I ran r2SCAN calculations in the unnamed code for 12 point defects in crystals that contain bromine, and the table below gives the gap between filled and empty levels and maximum shift of a host atom that came out of them.

| crystal | crystal structure | defect | gap between filled and empty levels (eV) | max. shift of a host atom (Å) |
|---|---|---|---|---|
| Li5BrCl4 | I4/mmm | Br-on-Cl antisite (site 1 of 2), cell of 50 atoms | 6.6 | 0.12 |
| KZn2BBr2O3 | R32 | Cu interstitial, cell of 37 atoms | 0.0 | 1.82 |
| Rb2SnBr3Cl3 | Fmm2 | Cl interstitial, cell of 37 atoms | 0.6 | 0.49 |
| TiPBr | – | P-on-Ti antisite, sheet, cell of 36 atoms | 0.2 | 0.13 |
| CuAgBr2 | P-4m2 | Ag vacancy, cell of 31 atoms | 0.0 | 0.16 |
| Rb2IBrO6 | R3m | I interstitial, cell of 31 atoms | 0.0 | 1.28 |
| Ag4Br3Cl | Pm-3m | Br interstitial, cell of 33 atoms | 0.0 | 1.00 |
| MoPBr | – | P vacancy, sheet, cell of 35 atoms | 0.0 | 0.34 |
| Li6PBrO5 | F-43m | Li interstitial, cell of 53 atoms | 0.0 | 0.13 |
| RbAuIBr2 | P-1 | Br vacancy (4-fold site), cell of 29 atoms | 0.0 | 3.31 |
| Zr4BrN4Cl3 | – | Cl vacancy (site 1 of 2), sheet, cell of 35 atoms | 0.2 | 0.07 |
| Li6BrClO2 | P4/mmm | Br-on-Cl antisite, cell of 40 atoms | 5.3 | 0.03 |

The gap between filled and empty levels and the maximum shift of a host atom broadly run against each other here, so that a larger gap between filled and empty levels usually comes with a smaller maximum shift of a host atom. Not every pair fits, though. The Cl interstitial in Rb2SnBr3Cl3 has a gap between filled and empty levels of 0.6 eV and the Li interstitial in Li6PBrO5 one of 0.0 eV, so the Cl interstitial in Rb2SnBr3Cl3 is the one with the larger gap between filled and empty levels, and still its maximum shift of a host atom of 0.49 Å is larger than the 0.13 Å of the Li interstitial in Li6PBrO5.